## Crystals that contain platinum compared by densities of states near the Fermi level

The densities of states near the Fermi level of 14 crystals that contain platinum were calculated with VASP 6.6.1 at the r2SCAN level and are collected in the table. Relaxation of the structures had been done with PBEsol ahead of these runs. Unlike the other columns, the mean atomic mass comes straight from the formula rather than from the calculations.

```
crystal      structure  DOS within 0.2 eV of the Fermi level (states/eV per atom)  mean atomic mass (u)
PtRu2         P6_3/mmc                                                      1.109                 132.4
PtO2            rutile                                                      0.334                  75.7
MnNi5CuPt         Pmmm                                                      0.829                  75.9
Al4CoPtRu2      P4/mmm                                                      0.356                  70.5
AlPtMo6           Pm-3                                                      0.554                  99.7
CoPtGe2           P2_1                                                      0.415                  99.8
Nb2Co3Pt3        P-4m2                                                      0.509                 118.5
Pt6Si2Pb         P-62m                                                      0.204                 159.3
CuPtO2            Pmna                                                      0.515                  72.7
Fe2CoNi2Pt3       Cmmm                                                      0.399                 109.2
Pt2SiSn         Pmn2_1                                                      0.265                 134.2
Zn2AuPtGe2         R3m                                                      0.363                 111.3
FePdPt2         I4/mmm                                                      0.682                 138.1
Al6Cu2Pt         P-3m1                                                      0.290                  53.8
```

Of these crystals, PtRu2 has the highest density of states near the Fermi level, at 1.109 states/eV per atom, whilst Pt6Si2Pb has the lowest density of states near the Fermi level, at 0.204 states/eV per atom. Across these crystals, the mean atomic mass shows no clear trend with the density of states near the Fermi level. The density of states near the Fermi level hardly separates Nb2Co3Pt3 (0.509 states/eV per atom) from CuPtO2 (0.515 states/eV per atom), yet their mean atomic masses are 118.5 u and 72.7 u.

Bear in mind that some of these crystals exist only on paper, and calculations of this kind do not tell us which can be made.